Listed below are 7 crystals of the CdI2 type, each with its net spin moment per atom, lattice parameter c, degree of spin polarisation near the Fermi level and maximum zone-centre phonon frequency without LO shift as calculated with PBE in VASP 6.6.1.

| crystal | net moment per atom (μB) | c (Å) | degree of spin polarisation (%) | max. phonon at Γ, no LO shift (cm⁻¹) |
|---|---|---|---|---|
| Co2Pd | 1.3 | 6.301 | 62.63 | 280 |
| Co2Ir | 1.2 | 6.238 | 25.71 | 281 |
| Co2Ag | 1.1 | 6.533 | 54.15 | 278 |
| Co2Cu | 1.1 | 6.214 | 54.95 | 282 |
| Ni2Rh | 0.7 | 6.230 | 50.14 | 265 |
| Ni2Pd | 0.5 | 6.258 | 77.17 | 255 |
| CoCu2 | 0.5 | 6.340 | 55.70 | 236 |

In general, a higher maximum zone-centre phonon frequency without LO shift goes together with a larger net spin moment per atom, though not in every case. An exception appears with Co2Cu and Co2Pd. Although Co2Cu has the higher maximum zone-centre phonon frequency without LO shift (282 cm⁻¹ against 280 cm⁻¹), its net spin moment per atom of 1.1 μB is smaller than the 1.3 μB of Co2Pd. With 282 cm⁻¹, Co2Cu has the highest maximum zone-centre phonon frequency without LO shift in the table, and CoCu2 has the lowest, at 236 cm⁻¹.